### Computed band gap, surface energy, mean nearest-neighbour distance and work function of films that contain arsenic

I calculated band gap, surface energy, mean nearest-neighbour distance and work function for 10 films that contain arsenic with PBEsol, using VASP 6.6.1. The results are collected in the table below.

```
crystal,crystal structure,film,band gap (eV),surface energy (J/m²),mean nearest-neighbour distance (Å),work function (eV)
MoAs2(100),C2/m,11.8 Å,0.0,1.3,2.543,4.6
AlB3As2P2(010),Cm,5.1 Å,0.0,1.1,2.018,5.3
B2AsN(010),C2/m,4.0 Å,0.0,1.5,1.541,4.8
Al3GaBiAs3(11-20),R3m,6.2 Å,0.0,0.6,2.489,4.9
TaNbAsP(100),Imm2,8.4 Å,0.0,2.7,2.481,4.8
Ga2InSb2As(100),I-4m2,5.5 Å,0.0,0.2,2.765,4.4
AlGa2Sb2As(100),I-4m2,8.0 Å,0.0,0.5,2.697,4.5
NiAs(10-10),NiAs type,6.2 Å,0.0,1.1,2.349,5.0
SrLaPd4As4(010),C2/m,6.5 Å,0.0,1.1,2.602,4.0
Nb6AsP5(010),Imm2,15.0 Å,0.0,2.9,2.484,4.7
```

The work function and the mean nearest-neighbour distance tend to move in opposite directions: a larger work function usually comes with a smaller mean nearest-neighbour distance. This does not hold for NiAs(10-10) and B2AsN(010). Although NiAs(10-10) has the larger work function (5.0 eV against 4.8 eV), its mean nearest-neighbour distance of 2.349 Å is larger than that of B2AsN(010), 1.541 Å.